**Crystals that contain selenium: calculated mean nearest-neighbour distance and density**

I ran PBE calculations in Quantum ESPRESSO for 8 crystals that contain selenium, and the table gives the resulting mean nearest-neighbour distance and density. The mean atomic mass was derived from the formula rather than from the runs.

```
crystal     structure  mean nearest-neighbour distance (Å)  mean atomic mass (u)  density (g/cm³)
Zn2SeS           Ima2                                2.391                    60              4.6
Mg3Hg3SeS5         Cm                                2.510                    76              4.9
MgHgGeSe4         I-4                                2.482                    88              5.3
CaOsSe3        I4/mcm                                2.648                    93              6.8
RuPbSe4          Cmmm                                2.546                   104              6.4
Cs2Se        P6_3/mmc                                3.684                   115              4.4
CdW6SiSe6         P-6                                2.682                   123             10.2
Cd2HgTe2Se      I-4m2                                2.793                   127              6.1
```

There was a general tendency for a higher mean atomic mass to go with a larger mean nearest-neighbour distance. One exception was MgHgGeSe4: its mean atomic mass was higher than that of Mg3Hg3SeS5 (88 u against 76 u), yet its mean nearest-neighbour distance was smaller (2.482 Å against 2.510 Å). Of all the crystals in the table, Cs2Se came out with the largest mean nearest-neighbour distance, 3.684 Å, while Zn2SeS came out with the smallest mean nearest-neighbour distance, 2.391 Å.